# Work function and density of states near the Fermi level of films with (001) faces that contain tin

The table below lists the work function and density of states near the Fermi level of 16 films with (001) faces that contain tin, all calculated with PBEsol in the unnamed code.

\begin{tabular}{lrrrr}
\hline
crystal & crystal structure & film & work function (eV) & DOS within 0.2 eV of the Fermi level (states/eV per atom) \\
\hline
Pt4SiGe2Sn(001) & – & 11 Å, Sn at the surface & 4.366 & 0.26 \\
InCu6Sn(001) & – & 10 Å, In at the surface & 4.397 & 0.34 \\
AuSn2Sb2(001) & C2/c & 6.5 Å & 4.370 & 0.36 \\
Cu3Sn(001) & Pmmn & 14.3 Å & 4.530 & 0.37 \\
Sn4S5(001) & I4/m & 5.5 Å & 4.636 & 0.41 \\
CuAgSn(001) & – & 13 Å, Sn at the surface & 4.538 & 0.45 \\
AuSn4(001) & Ccce & 13.0 Å & 4.249 & 0.47 \\
AuSn2(001) & Pbca & 17.7 Å & 4.325 & 0.47 \\
Ni3Sn2Sb2(001) & C2/m & 10.2 Å & 4.462 & 0.48 \\
GaSn2Bi3(001) & – & 10 Å, Ga at the surface & 4.215 & 0.49 \\
PtSn4(001) & Ccce & 6.4 Å & 4.178 & 0.50 \\
SnBi(001) & – & 10 Å, Sn at the surface & 4.065 & 0.55 \\
Ni3Sn4(001) & C2/m & 10.0 Å & 4.370 & 0.58 \\
NiSn(001) & Pnma & 8.7 Å & 4.196 & 0.60 \\
TiCu6Sn(001) & – & 10 Å, Ti at the surface & 3.796 & 0.73 \\
Th2SnSb(001) & – & 13 Å, Sn at the surface & 3.974 & 0.74 \\
\hline
\end{tabular}

The density of states near the Fermi level spans from 0.26 states/eV per atom for Pt4SiGe2Sn(001) up to 0.74 states/eV per atom for Th2SnSb(001). If we compare the density of states near the Fermi level with the work function, the one generally rises as the other falls, though not in every case. The tendency does not always hold. For CuAgSn(001) the density of states near the Fermi level is 0.45 states/eV per atom, for Pt4SiGe2Sn(001) it is 0.26 states/eV per atom. The work function of CuAgSn(001) is 4.538 eV, which is larger than the 4.366 eV of Pt4SiGe2Sn(001).